This section looks at 16 point defects in crystals that contain oxygen. For each of them, the maximum shift of a host atom and defect formation energy were calculated with MACE-MPA-0, using MACE 0.3.16.

```
crystal,crystal structure,defect,max. shift of a host atom (Å),defect formation energy (eV)
Si3SnO8,Cmmm,"Si vacancy (site 2 of 2), cell of 23 atoms",0.16,12.0
Mg2Al3GaO8,R-3m,"O vacancy (next to 3 Al and 1 Mg), cell of 27 atoms",0.17,7.8
Ba2ZrTiO6,Fm-3m,"Ba vacancy, cell of 39 atoms",0.08,7.5
Y2HfSiO7,Cm,"O vacancy (site 1 of 5), cell of 32 atoms",0.10,6.5
TiSi2O6,C222,"O vacancy (next to 2 Si), cell of 35 atoms",0.43,6.1
LuScTa2O8,C2,"O vacancy (site 1 of 4), cell of 23 atoms",0.28,5.9
ZrHfO4,P-4m2,"Zr interstitial, −1% biaxial strain in the (001) plane, cell of 25 atoms",0.28,5.5
MgSiO3,Pnma,"Si-on-Mg antisite, cell of 40 atoms",0.16,4.7
MgZn3O4,Pmm2,"Zn-on-Mg antisite, cell of 32 atoms",0.02,2.4
Bi2SeO2,I4/mmm,"Se vacancy, cell of 24 atoms",0.10,1.6
Ba2LaTlCu2O7,Pmm2,"Cu vacancy, cell of 25 atoms",0.18,1.0
Zr3HfO8,Pmm2,"Li interstitial, cell of 25 atoms",0.16,0.8
ZrO2,P2_1/c,"O vacancy (4-fold site), cell of 23 atoms",0.07,0.8
CuBiTeO,P4/nmm,"Bi vacancy, cell of 31 atoms",0.23,0.2
Zn2GeSnO6,R3,"Sn-on-Ge antisite, cell of 40 atoms",0.13,0.1
NaLiNb2O6,R3,"Li interstitial, cell of 41 atoms",0.47,-1.2
```

The Si vacancy in Si3SnO8 has the highest defect formation energy in the table (12.0 eV), while the lowest defect formation energy belongs to the Li interstitial in NaLiNb2O6 (-1.2 eV). No clear tendency links the defect formation energy to the maximum shift of a host atom in these results. Taking only the 4 crystals that contain silicon, the mean defect formation energy comes out as 7.3 eV, compared with 2.7 eV for the remaining ones.